Table of ionisation energy, band gap and electron affinity for films that contain barium

The table lists the calculated ionisation energy, band gap and electron affinity of 16 films that contain barium. All values were obtained with r2SCAN in VASP. Before these calculations, all structures had been relaxed with PBE.

```
crystal	crystal structure	film	ionisation energy (eV)	band gap (eV)	electron affinity (eV)
BaF2(111)	fluorite	14.5 Å	7.6	6.9	0.746
BaSe(110)	rock salt	4.7 Å	4.4	3.0	1.445
Ba2YTaO6(110)	Fm-3m	12.0 Å	5.4	2.9	2.541
BaS(110)	rock salt	9.1 Å	4.1	2.5	1.540
Ba2CaMoO6(110)	Fm-3m	12.0 Å	5.1	2.3	2.794
Ba2TiO4(001)	I4/mmm	20.2 Å	3.3	2.2	1.146
BaMg2P2(11-20)	P-3m1	13.2 Å	4.2	1.7	2.474
Ba2Sr3O5(001)	–	13 Å, Ba at the surface	2.3	1.6	0.702
BaTe(110)	rock salt	22.6 Å	4.1	1.6	2.518
BaZnPF(100)	P4/nmm	4.2 Å	4.2	1.5	2.679
Ba2PbO4(001)	I4/mmm	20.1 Å	4.2	1.5	2.699
BaSeS(010)	Cc	7.4 Å	3.9	1.4	2.582
BaAg2S2(10-11)	P-3m1	13.5 Å	5.0	1.3	3.712
BaCd2As2(10-11)	P-3m1	10.6 Å	3.9	1.0	2.866
BaFe2P2O8(100)	P-1	12.1 Å	4.4	0.3	4.094
BaRu2As2(101)	I4/mmm	4.0 Å	4.3	0.2	4.149
```

In the table, the band gap of BaF2(111) (6.9 eV) is the largest, and that of BaRu2As2(101) (0.2 eV) the smallest. As a tendency, the crystals with the larger band gaps have the smaller electron affinities. The tendency does not hold for Ba2YTaO6(110) compared with Ba2Sr3O5(001). Although the band gap of Ba2YTaO6(110) is larger, at 2.9 eV against 1.6 eV, its electron affinity of 2.541 eV is larger than the 0.702 eV of Ba2Sr3O5(001). Likewise, Ba2CaMoO6(110) has a larger band gap than BaTe(110) (2.3 eV against 1.6 eV) and still shows a larger electron affinity (2.794 eV against 2.518 eV).